Table of lattice parameter a, density and formation energy for crystals of space group P3m1 that contain selenium

Below you find the lattice parameter a, density and formation energy for 10 crystals of space group P3m1 that contain selenium. The numbers are calculated values. We used rev-vdW-DF2 in VASP 6.6.1. The column for mean atomic mass needs no calculation. The formula gives it directly.

```
crystal      a (Å)  density (g/cm³)  mean atomic mass (u)  formation energy (eV/atom)
Ta2W2Se7S    3.360             8.66                   110                       -0.72
TaW2Se4S2    3.328             8.58                   103                       -0.58
PtW3Se3S5    3.240             8.28                    95                       -0.57
HfPtSe2S2    3.659             7.57                    99                       -0.97
Zr4Te7Se     3.879             6.20                   111                       -0.84
Ti3MoTe4Se4  3.535             6.15                    89                       -0.71
GaInTeSe2    3.933             6.11                    94                       -0.34
ZrMoSnSe6    3.673             6.07                    87                       -0.64
Ti2Sn2Se7S   3.691             5.35                    77                       -0.74
As4SeS       3.704             5.30                    68                       -0.06
```

Compare the density with the lattice parameter a. On the whole, a higher density comes with a smaller lattice parameter a. Take Zr4Te7Se and ZrMoSnSe6. The density of Zr4Te7Se is higher, 6.20 g/cm³ against 6.07 g/cm³. But its lattice parameter a is larger, 3.879 Å against 3.673 Å. The 3 crystals that contain tungsten have a mean lattice parameter a of 3.309 Å. For the others the mean is 3.725 Å. The largest lattice parameter a belongs to GaInTeSe2 (3.933 Å). The smallest lattice parameter a belongs to PtW3Se3S5 (3.240 Å).